### Calculated mean nearest-neighbour distance, formation energy, density and maximum zone-centre phonon frequency without LO shift for crystals of space group C2/m

This record gives calculated mean nearest-neighbour distance, formation energy, density and maximum zone-centre phonon frequency without LO shift for 10 crystals of space group C2/m. The calculations were run in the unnamed code with PBEsol.

| crystal | mean nearest-neighbour distance (Å) | formation energy (eV/atom) | density (g/cm³) | max. phonon at Γ, no LO shift (cm⁻¹) |
|---|---|---|---|---|
| HfMoO5 | 1.874 | -2.585 | 6.0 | 950 |
| NaLiAl2O4 | 1.988 | -2.668 | 3.5 | 688 |
| Ti4MoN5 | 2.076 | -1.628 | 6.3 | 623 |
| HfSe4C | 2.077 | -0.049 | 5.8 | 874 |
| Sc6BN7 | 2.111 | -1.490 | 4.3 | 708 |
| HfTi2Nb3N6 | 2.131 | -1.543 | 8.6 | 614 |
| Ta2WC3 | 2.195 | -0.398 | 15.1 | 708 |
| Rh2Ru5 | 2.643 | 0.063 | 12.6 | 224 |
| Mg6Se5S | 2.667 | -1.297 | 4.0 | 334 |
| TiTa2CrW2 | 2.673 | -0.057 | 14.4 | 413 |

In most cases, the crystals with the larger mean nearest-neighbour distance showed the lower maximum zone-centre phonon frequency without LO shift. The trend did not hold for Ta2WC3 compared with Ti4MoN5. Although Ta2WC3 had the larger mean nearest-neighbour distance (2.195 Å versus 2.076 Å), its maximum zone-centre phonon frequency without LO shift (708 cm⁻¹) was higher than that of Ti4MoN5 (623 cm⁻¹). The tendency also failed for HfSe4C compared with NaLiAl2O4. The mean nearest-neighbour distance was larger for HfSe4C, at 2.077 Å against 1.988 Å for NaLiAl2O4, and yet the maximum zone-centre phonon frequency without LO shift of HfSe4C, at 874 cm⁻¹, was higher than the 688 cm⁻¹ of NaLiAl2O4. The maximum zone-centre phonon frequency without LO shift ranged from 224 cm⁻¹ for Rh2Ru5 to 950 cm⁻¹ for HfMoO5. The mean maximum zone-centre phonon frequency without LO shift was 813 cm⁻¹ among the 3 crystals that contain hafnium and 528 cm⁻¹ among the rest.